The following table gives mean nearest-neighbour distances for 11 crystals of space group Pc. The values were obtained with PET-OMat-S+D3(BJ), as implemented in UPET 0.3.1. Only the chemical formula is needed for the mean atomic mass, so it is not a result of the calculations.

| crystal | mean nearest-neighbour distance (Å) | mean atomic mass (u) |
|---|---|---|
| MgZn3O4 | 1.98 | 36 |
| AlGaIn2N4 | 1.98 | 48 |
| ZrHfO4 | 2.08 | 56 |
| Zn2SiGeP4 | 2.28 | 44 |
| GeSeS | 2.29 | 61 |
| Ga2Cu2SeS3 | 2.29 | 55 |
| Nb2AsP | 2.55 | 73 |
| NaLiNb2Br12 | 2.56 | 73 |
| Sn2Se3S | 2.66 | 84 |
| YInTe2Cl2 | 2.68 | 88 |
| TaNbSb2 | 2.77 | 129 |

As a tendency, the mean nearest-neighbour distance is larger for the crystals with a higher mean atomic mass. AlGaIn2N4 and Zn2SiGeP4 run against this tendency. The mean atomic mass is 48 u for AlGaIn2N4 and 44 u for Zn2SiGeP4, but the mean nearest-neighbour distance of AlGaIn2N4, 1.98 Å, is smaller than that of Zn2SiGeP4, 2.28 Å.